**Calculated values: band gaps of crystals of the CdI2 type**

The following 8 crystals of the CdI2 type are shown with band gaps. The calculations used r2SCAN and were run in VASP. The mean atomic mass comes from the chemical formula, not from the calculations.

| crystal | band gap (eV) | mean atomic mass (u) |
|---|---|---|
| ZrS2 | 1.36 | 51.8 |
| TaSe2 | 0.00 | 113.0 |
| HfS2 | 1.37 | 80.9 |
| CdI2 | 2.84 | 122.1 |
| PtS2 | 1.11 | 86.4 |
| Zr2S | 0.00 | 71.5 |
| TiTe2 | 0.00 | 101.0 |
| Ta2N | 0.00 | 125.3 |

The mean atomic mass and the band gap show no clear relation here.